### Calculated density and band gap of crystals that contain sodium

The table below lists the density and band gap of 15 crystals that contain sodium, calculated at the r2SCAN+rVV10 level with VASP 6.6.1.

| crystal | density (g/cm³) | band gap (eV) |
|---|---|---|
| Na2ClF (P4/mmm) | 2.41 | 6.2 |
| NaVO2 (C2/m) | 4.33 | 0.0 |
| NaBiS2 (P4/mmm) | 5.47 | 0.0 |
| Na3As (P6_3/mmc) | 2.47 | 0.7 |
| NaSn2As2 (R-3m) | 5.36 | 0.0 |
| Na2AlGaS4 (I-4) | 2.55 | 3.8 |
| NaYS2 (R-3m) | 3.28 | 2.6 |
| Na4PtRuSb4 (C2/m) | 5.85 | 0.0 |
| Na3Bi (P6_3/mmc) | 3.82 | 0.3 |
| NaCl (Cmcm) | 2.21 | 5.4 |
| NaPb3 (P4/mmm) | 9.37 | 0.0 |
| Na4Se5S (Cm) | 3.63 | 0.9 |
| Na3Sb (P6_3/mmc) | 2.76 | 1.0 |
| NaBr (rock salt) | 3.35 | 5.0 |
| Na2LiPb (F-43m) | 4.35 | 0.0 |

Going down the group, with only one element changing, the band gap does not move steadily in one direction: Na3As 0.7 eV, Na3Sb 1.0 eV, Na3Bi 0.3 eV. There is a general tendency for the density to be lower where the band gap is larger. NaBr and Na3As are an exception: the band gap of NaBr is larger (5.0 eV against 0.7 eV), but its density of 3.35 g/cm³ is higher than that of Na3As (2.47 g/cm³).